### Calculated Poisson's ratio, Young's modulus and longitudinal speed of sound of crystals of four elements

This table contains 10 crystals of four elements. Their Poisson's ratio, Young's modulus and longitudinal speed of sound were computed with PET-MAD-S 1.6 in UPET 0.3.1. The mean atomic mass follows from the composition and is therefore not a calculated result.

| crystal | structure | Poisson's ratio | mean atomic mass (u) | Young's modulus (GPa) | longitudinal speed of sound (km/s) |
|---|---|---|---|---|---|
| Hf3Nb5C7N | Amm2 | 0.2292 | 69 | 426.08 | 7.087 |
| ZrHf2Ti2N5 | R3m | 0.2503 | 61 | 348.77 | 6.694 |
| B4SbAs2P | R3m | 0.1700 | 43 | 264.33 | 7.513 |
| AlB3AsP3 | P3m1 | 0.1882 | 28 | 222.13 | 8.532 |
| Nb3AgPtW3 | Pmmm | 0.3566 | 142 | 181.64 | 4.615 |
| ScHfV2W2 | Imm2 | 0.3168 | 116 | 165.70 | 4.608 |
| AlGaIn2S6 | R3 | 0.3487 | 52 | 76.51 | 5.303 |
| Al4Cd2Se7S | R3m | 0.3277 | 66 | 76.39 | 4.807 |
| AlInBiAs | Pmm2 | 0.2857 | 106 | 64.40 | 3.766 |
| Sc4ZnCdSe8 | C2 | 0.3333 | 71 | 26.62 | 3.138 |

With 0.3566, the Poisson's ratio of Nb3AgPtW3 is the highest in the table. That of B4SbAs2P, 0.1700, is the lowest. A general tendency is observed for the longitudinal speed of sound to fall as the Poisson's ratio rises. An exception is formed by AlGaIn2S6 and AlInBiAs: AlGaIn2S6 has the higher Poisson's ratio (0.3487 against 0.2857), yet its longitudinal speed of sound is higher (5.303 km/s against 3.766 km/s). A similar exception is presented by Nb3AgPtW3 in comparison with Sc4ZnCdSe8. Although a higher Poisson's ratio is computed for Nb3AgPtW3 (0.3566, against 0.3333 for Sc4ZnCdSe8), a longitudinal speed of sound of 4.615 km/s is obtained, which is higher than the value of 3.138 km/s for Sc4ZnCdSe8. The 3 crystals that contain arsenic have a mean Poisson's ratio of 0.2146, against 0.3089 for the remaining ones.